The table lists the formation energy and net spin moment per atom of 9 crystals that contain aluminium, calculated with PBE+U in VASP.

```
crystal                 formation energy (eV/atom)  net moment per atom (μB)
VAlW2O8 (P2/c)                              -2.473                      0.00
Li4AlCo3O8 (R-3m)                           -2.105                      0.00
AlFeAg2F7 (Imma)                            -2.569                      0.00
CaVAlO5 (P3_121)                            -2.970                      0.00
CaEu2Al3Ge3 (P6_3/mmc)                      -0.490                      0.00
MnAlW2O8 (Pc)                               -2.395                      0.00
Eu2Al3Hg6 (R-3c)                            -0.264                      0.00
Eu3Al2Ge4O14 (P321)                         -2.783                      0.91
Gd15Al4Ga (R3)                              -0.150                      5.95
```

In this table, no clear link between the formation energy and the net spin moment per atom can be seen.